**Transverse speed of sound, formation energy and lattice parameter a of crystals of space group P1 from calculation**

We calculate the transverse speed of sound, formation energy and lattice parameter a of 9 crystals of space group P1 with PBE, using the unnamed code, and collect the results in the table below.

| crystal | transverse speed of sound (km/s) | formation energy (eV/atom) | a (Å) |
|---|---|---|---|
| ZrHf3O8 | 3.3 | -3.4505 | 5.17 |
| CaAlGa3O7 | 3.1 | -2.3123 | 5.63 |
| In4AsPO10 | 2.7 | -1.5945 | 5.37 |
| Al3GaIn2N6 | 4.2 | -0.7070 | 5.29 |
| Ga2TeS2 | 2.0 | -0.5270 | 6.73 |
| Al2In4SbAs3P2 | 2.5 | -0.2846 | 6.97 |
| Ga7Sb3As3P | 2.6 | -0.2538 | 7.22 |
| AlIn5SbAs3P2 | 2.3 | -0.2427 | 7.07 |
| Si14Ge4SnC | 4.3 | 0.1028 | 6.66 |

As the lattice parameter a rises, the transverse speed of sound tends to fall. Compare Ga7Sb3As3P and Ga2TeS2: the lattice parameter a is 7.22 Å for Ga7Sb3As3P and 6.73 Å for Ga2TeS2, while the transverse speed of sound is 2.6 km/s and 2.0 km/s. So Ga7Sb3As3P has the larger lattice parameter a but a higher transverse speed of sound. The transverse speed of sound ranges from 2.0 km/s for Ga2TeS2 up to 4.3 km/s for Si14Ge4SnC.